## Results for crystals that contain phosphorus: mean nearest-neighbour distance, effective electron mass, density and effective hole mass

Calculations with r2SCAN, performed in the unnamed code, provide the mean nearest-neighbour distance, effective electron mass, density and effective hole mass of the 18 crystals that contain phosphorus tabulated below.

```
crystal,structure,mean nearest-neighbour distance (Å),electron mass (mₑ),density (g/cm³),hole mass (mₑ)
Na2Mg2SbP,Cm,2.7164,0.165,2.4,0.41
Na7Ag2P3,C2/m,2.5857,0.303,1.8,1.14
AlGa4Sb3AsP,P1,2.4983,0.189,5.0,0.13
AlIn4P5,R3m,2.4949,0.105,4.3,0.22
Ag10SbPS8,Cm,2.4247,0.312,5.9,1.05
Ga2In3P5,Imm2,2.4242,0.099,4.5,0.20
Ga4SbAsP2,Amm2,2.4205,0.076,4.9,0.15
ZnSnP2,I-42d,2.4152,0.097,4.5,0.18
Al5GaAs3P3,P3m1,2.3962,0.339,3.3,0.32
Cd2SiGeAs3P,P1,2.3888,0.071,5.1,0.15
AlGa4P5,R3m,2.3615,0.348,3.8,0.25
AlGa10InAs2P10,P1,2.3207,0.256,4.2,0.23
ZnSiP2,P-4m2,2.2938,0.376,3.4,0.29
GaBP2,P-4m2,2.1142,0.256,3.8,0.24
Al2GaB3P6,P3m1,2.1002,0.397,3.0,0.37
SnP2H5CI3,Amm2,1.8466,0.328,3.1,0.79
Ag3PO4,Pnma,1.8340,0.415,6.2,2.69
B6PN5,Cm,1.5982,0.442,3.4,0.33
```

Of all crystals listed, Ag3PO4 shows the largest effective hole mass (2.69 mₑ). At the other end of the range stands AlGa4Sb3AsP, with 0.13 mₑ. As a rule, though not without exceptions, a larger effective electron mass is accompanied by a larger effective hole mass. A counterexample is provided by AlGa4P5 and Na2Mg2SbP. The former has the larger effective electron mass, 0.348 mₑ as opposed to 0.165 mₑ, but the smaller effective hole mass, 0.25 mₑ as opposed to 0.41 mₑ. The comparison between ZnSiP2 and Na7Ag2P3 yields an additional exception, since ZnSiP2 combines the larger effective electron mass (0.376 mₑ versus 0.303 mₑ) with an effective hole mass that is smaller than that of Na7Ag2P3 (0.29 mₑ versus 1.14 mₑ).